Each row of the table is one of 16 point defects in crystals that contain germanium, and the columns give its defect formation energy, maximum shift of a host atom and outward shift of the neighbours. The numbers were calculated in SevenNet with SevenNet-l3i5.

| crystal | crystal structure | defect | defect formation energy (eV) | max. shift of a host atom (Å) | mean outward shift of neighbours (Å) |
|---|---|---|---|---|---|
| SiGe5N8 | R-3m | Ge vacancy (6-fold site), cell of 27 atoms | 7.9 | 0.15 | 0.122 |
| Si5Ge7N16 | P1 | N vacancy (site 10 of 16), cell of 27 atoms | 2.7 | 0.23 | -0.125 |
| Si7Ge3 | R3m | Si vacancy (site 1 of 7), cell of 29 atoms | 2.5 | 0.35 | -0.215 |
| Ge2SiN4 | I-42d | Ge-on-Si antisite, cell of 28 atoms | 2.4 | 0.09 | 0.091 |
| TiGeSb | P4/nmm | Sb vacancy, cell of 23 atoms | 1.9 | 0.11 | 0.021 |
| Ge15Sn | P3m1 | Ge vacancy (site 6 of 15), cell of 47 atoms | 1.6 | 0.54 | -0.395 |
| SiGe7 | Cmm2 | Ge vacancy (site 4 of 5), cell of 31 atoms | 1.6 | 0.42 | -0.363 |
| SiGe9 | R3m | Ge vacancy (site 2 of 9), cell of 29 atoms | 1.6 | 0.46 | -0.398 |
| Zr3Ge3N8 | R3 | N vacancy (next to 1 Ge), cell of 27 atoms | 1.6 | 0.31 | -0.255 |
| PdPt3Si2Ge2 | Pm | Ge vacancy (next to 1 Pd, 5 Pt and 2 Si), cell of 31 atoms | 1.1 | 0.18 | -0.038 |
| SiGe2SnO8 | Cmmm | Sn-on-Ge antisite, cell of 24 atoms | 0.4 | 0.13 | 0.103 |
| GeSb2Te4 | R-3m | Te-on-Ge antisite, cell of 28 atoms | 0.2 | 0.10 | 0.099 |
| GeTe | R3m | Ge vacancy, cell of 31 atoms | 0.1 | 0.12 | 0.044 |
| SiGeSn2 | R3m | Sn-on-Si antisite, cell of 28 atoms | 0.0 | 0.19 | 0.178 |
| Si4GeSn3 | P3m1 | Ge-on-Si antisite (site 3 of 4), cell of 32 atoms | -0.2 | 0.05 | 0.047 |
| Si3Ge2C | P3m1 | C vacancy, cell of 23 atoms | -0.8 | 1.50 | -1.496 |

In this table the maximum shift of a host atom and the defect formation energy show no clear relation. Keep in mind that the defects are neutral and that their energies refer to exchange of atoms with the pure elements.